Single layers that contain selenium and their calculated density of states near the Fermi level and energy above the bulk

The table lists the density of states near the Fermi level and energy above the bulk of 10 single layers that contain selenium. All values were calculated with rev-vdW-DF2 in VASP.

| crystal | DOS within 0.2 eV of the Fermi level (states/eV per atom) | energy above the bulk (J/m²) |
|---|---|---|
| CrTeSe | 0.55 | 0.44 |
| Ta2PdSe6 | 0.15 | 0.36 |
| ReMo2Se3S3 | 0.73 | 0.40 |
| Fe2SeS | 0.61 | 0.39 |
| NbBSe | 0.25 | 0.37 |
| Ga2TeSe2 | 0.28 | 0.32 |
| CdSnTeSe | 0.24 | 0.30 |
| TaMoSe2S2 | 0.58 | 0.39 |
| NbMoSe4 | 0.69 | 0.44 |
| CuSe | 0.67 | 0.56 |

- Crystals with a higher density of states near the Fermi level tend to have a higher energy above the bulk.
- One exception concerns ReMo2Se3S3 and CuSe. Of the two, ReMo2Se3S3 has the higher density of states near the Fermi level, at 0.73 states/eV per atom compared with 0.67 states/eV per atom. Its energy above the bulk of 0.40 J/m² is nevertheless lower than the 0.56 J/m² found for CuSe.
- The mean density of states near the Fermi level is 0.67 states/eV per atom over the 3 crystals that contain molybdenum. Over all other crystals it is 0.39 states/eV per atom.